## Crystals that contain oxygen and their mean nearest-neighbour distance and net spin moment per atom

Each row of the table is one of 17 crystals that contain oxygen. The columns give the mean nearest-neighbour distance and net spin moment per atom. These are results of PBE calculations in the unnamed code.

| crystal | structure | mean nearest-neighbour distance (Å) | net moment per atom (μB) |
|---|---|---|---|
| Sr2RuPbO6 | I4/m | 2.1286 | 0.244 |
| Fe4O5 | Cmcm | 2.0253 | 1.889 |
| HfTiV2O8 | P2 | 1.9280 | 0.167 |
| TiRuPb2O6 | P4/mmm | 2.1347 | 0.076 |
| Pr2ZrCoO6 | Fm-3m | 2.0986 | 0.500 |
| CuSeO4 | Cmcm | 1.7222 | 0.167 |
| Ti3InO6 | R3 | 2.0200 | 0.298 |
| NiO | NiAs type | 2.1037 | 0.000 |
| VMoO5 | Amm2 | 1.8680 | 0.090 |
| CuCrO2 | C2/m | 1.8940 | 0.000 |
| Ba2TaRuO6 | P4/mmm | 2.1676 | 0.104 |
| GdSc4In3O12 | P3m1 | 2.1643 | 0.350 |
| MgCu5O6 | P3m1 | 1.9515 | 0.140 |
| VO2 | P4_2/mnm | 1.9222 | 0.333 |
| Ba2MoPbO6 | P4/mmm | 2.2278 | 0.054 |
| CrTl2Pb2O6 | I4/mmm | 2.2382 | 0.119 |
| Mn4O5 | Cmcm | 2.0126 | 1.925 |

There is no clear link between the mean nearest-neighbour distance and the net spin moment per atom in this set.